Each row gives electron affinity, minimum direct gap and ionisation energy for one of 12 films that contain arsenic. The values come from r2SCAN calculations in VASP. Structures were taken from an earlier relaxation with PBE.

\begin{tabular}{lrrrrr}
\hline
crystal & crystal structure & film & electron affinity (eV) & minimum direct gap (eV) & ionisation energy (eV) \\
\hline
Al3SbAs2(11-20) & P3m1 & 8.3 Å & 4.15 & 1.463 & 5.4 \\
Ga2AsN(11-20) & P3m1 & 7.3 Å & 4.43 & 0.770 & 5.2 \\
Mg2As2O7(110) & C2/m & 5.2 Å & 4.29 & 3.767 & 8.0 \\
Al3AsP2(010) & Imm2 & 11.8 Å & 4.35 & 1.988 & 5.7 \\
AlIn2As2P(010) & Cm & 8.4 Å & 3.85 & 1.611 & 5.5 \\
AlAs(110) & zinc blende & 12.2 Å & 4.27 & 1.944 & 5.6 \\
AlGa2As3(11-20) & P3m1 & 6.1 Å & 4.80 & 0.889 & 5.4 \\
GaIn4As3P2(100) & Imm2 & 6.4 Å & 4.52 & 1.083 & 5.2 \\
Ga2AsP(11-20) & R3m & 8.0 Å & 4.11 & 1.206 & 5.3 \\
Ga3As2N(100) & Imm2 & 5.7 Å & 4.38 & 1.255 & 5.4 \\
B2AsN(010) & C2/m & 5.3 Å & 5.06 & 0.652 & 5.5 \\
AlInSbAs(11-20) & R3m & 8.8 Å & 3.98 & 1.210 & 5.2 \\
\hline
\end{tabular}

Mg2As2O7(110) has the largest minimum direct gap in the table, at 3.767 eV. B2AsN(010) has the smallest, at 0.652 eV. The ionisation energy and the minimum direct gap tend to increase together in this table. The tendency does not hold for B2AsN(010) and AlInSbAs(11-20). Here B2AsN(010) has the higher ionisation energy, 5.5 eV against 5.2 eV, but a smaller minimum direct gap, 0.652 eV against 1.210 eV. Averaged over the 3 crystals that contain nitrogen, the minimum direct gap is 0.892 eV. Over the remaining crystals it is 1.685 eV.